# Table of density, lattice parameter a and minimum direct gap: crystals with the cubic perovskite structure

Listed below are 8 crystals with the cubic perovskite structure with their density, lattice parameter a and minimum direct gap. All values were calculated with AM05, using SIESTA.

| crystal | density (g/cm³) | a (Å) | minimum direct gap (eV) |
|---|---|---|---|
| CsSnI3 | 4.44 | 6.1838 | 0.204 |
| HfPbO3 | 10.27 | 4.1237 | 2.417 |
| SnPbO3 | 8.92 | 4.1133 | 1.690 |
| SrSnO3 | 6.16 | 4.0933 | 1.544 |
| CaHfO3 | 6.54 | 4.0747 | 3.911 |
| MgHfO3 | 6.28 | 4.0485 | 1.248 |
| TiSnO3 | 5.95 | 3.9130 | 1.074 |
| LaAlO3 | 6.56 | 3.7825 | 3.555 |

Crystals with a larger minimum direct gap mostly have a higher density as well. Not every pair follows the tendency. CaHfO3 has a larger minimum direct gap than HfPbO3 (3.911 eV and 2.417 eV), but its density is lower (6.54 g/cm³ and 10.27 g/cm³). HfPbO3 has the highest density in the table, at 10.27 g/cm³, and CsSnI3 the lowest, at 4.44 g/cm³.